# Crystals of four elements: density, formation energy, density of states at the Fermi level and volume per atom

Below are density, formation energy, density of states at the Fermi level and volume per atom of 8 crystals of four elements. All values were calculated with PBE+D3(BJ) in the unnamed plane-wave code.

```
crystal	density (g/cm³)	formation energy (eV/atom)	DOS at the Fermi level (states/eV per atom)	volume per atom (Å³)
GaAsTeSe2 (R3m)	6.14	-0.261	0.07	23.3
TiSnSe2S2 (Pm)	4.82	-0.794	0.21	22.3
TiMoSe2S2 (P-6m2)	5.32	-0.954	0.22	19.0
WSnSe2S2 (P3m1)	6.94	-0.351	0.24	20.9
HfWSeS3 (P3m1)	7.48	-1.068	0.24	19.9
MoSnSe2S2 (P3m1)	5.82	-0.402	0.26	20.8
ReSnSe2S2 (P3m1)	6.97	-0.157	0.48	20.9
NbWTe2S2 (P3m1)	7.78	-0.616	0.81	21.2
```

Density of states at the Fermi level spans from 0.07 states/eV per atom for GaAsTeSe2 to 0.81 states/eV per atom for NbWTe2S2. On the whole, density follows density of states at the Fermi level: the higher the density of states at the Fermi level, the higher the density, with exceptions. Compare TiMoSe2S2 and GaAsTeSe2. TiMoSe2S2 has a higher density of states at the Fermi level (0.22 states/eV per atom vs 0.07 states/eV per atom), but its density is lower: 5.32 g/cm³ vs 6.14 g/cm³.